For 6 crystals of space group P4/mmm that contain molybdenum, the table gives Fermi velocity and elastic constant C33 as calculated with PBE in VASP.

| crystal | mean Fermi velocity (×10⁵ m/s) | C33 (GPa) |
|---|---|---|
| CoRu2Mo | 3.920 | 414 |
| CuMo | 5.572 | 248 |
| TiRu2Mo | 4.240 | 338 |
| AlCo2Mo | 3.741 | 323 |
| TaMoC2 | 6.733 | 664 |
| TiTaMo2 | 4.370 | 268 |

Across this table, elastic constant C33 and Fermi velocity are not clearly related. The highest elastic constant C33 in the table belongs to TaMoC2, 664 GPa, the lowest to CuMo, 248 GPa.